Table of density of states near the Fermi level and substitution energy for point defects in crystals that contain oxygen

For 7 point defects in crystals that contain oxygen we calculated the density of states near the Fermi level and substitution energy with PBE, using GPAW, and the results are collected in the following table.

```json
[
  {"crystal": "Ba2TaSnO6", "crystal structure": "P4/mmm", "defect": "Bi-doped, cell of 40 atoms", "DOS within 0.4 eV of the Fermi level (states/eV per atom)": 0.06, "substitution energy (eV)": 3.70},
  {"crystal": "CoNiO2", "crystal structure": "R-3m", "defect": "Cl-doped, cell of 28 atoms", "DOS within 0.4 eV of the Fermi level (states/eV per atom)": 0.57, "substitution energy (eV)": 2.29},
  {"crystal": "Ir3WO8", "crystal structure": "Cmmm", "defect": "N-doped, cell of 24 atoms", "DOS within 0.4 eV of the Fermi level (states/eV per atom)": 0.40, "substitution energy (eV)": 1.52},
  {"crystal": "Ir3RuO8", "crystal structure": "Cmmm", "defect": "Bi-doped, cell of 24 atoms", "DOS within 0.4 eV of the Fermi level (states/eV per atom)": 0.53, "substitution energy (eV)": 0.48},
  {"crystal": "CuBiTeO", "crystal structure": "P4/nmm", "defect": "Ni-doped, cell of 32 atoms", "DOS within 0.4 eV of the Fermi level (states/eV per atom)": 0.24, "substitution energy (eV)": 0.29},
  {"crystal": "CsOs2O6", "crystal structure": "Fd-3m", "defect": "Rb-doped, cell of 36 atoms", "DOS within 0.4 eV of the Fermi level (states/eV per atom)": 0.60, "substitution energy (eV)": 0.10},
  {"crystal": "RuBiO3", "crystal structure": "R3c", "defect": "Mg-doped, cell of 30 atoms", "DOS within 0.4 eV of the Fermi level (states/eV per atom)": 0.69, "substitution energy (eV)": -2.89}
]
```

The substitution energy and the density of states near the Fermi level mostly move in opposite directions here. Cl-doped CoNiO2 and Ni-doped CuBiTeO go against this. Although Cl-doped CoNiO2 has the higher substitution energy of the two, 2.29 eV against 0.29 eV, its density of states near the Fermi level is higher, 0.57 states/eV per atom against 0.24 states/eV per atom. The highest substitution energy belongs to Bi-doped Ba2TaSnO6 (3.70 eV). The lowest substitution energy belongs to Mg-doped RuBiO3 (−2.89 eV).

We treat the defects as neutral and take their energies relative to the pure elements, with which the atoms are exchanged.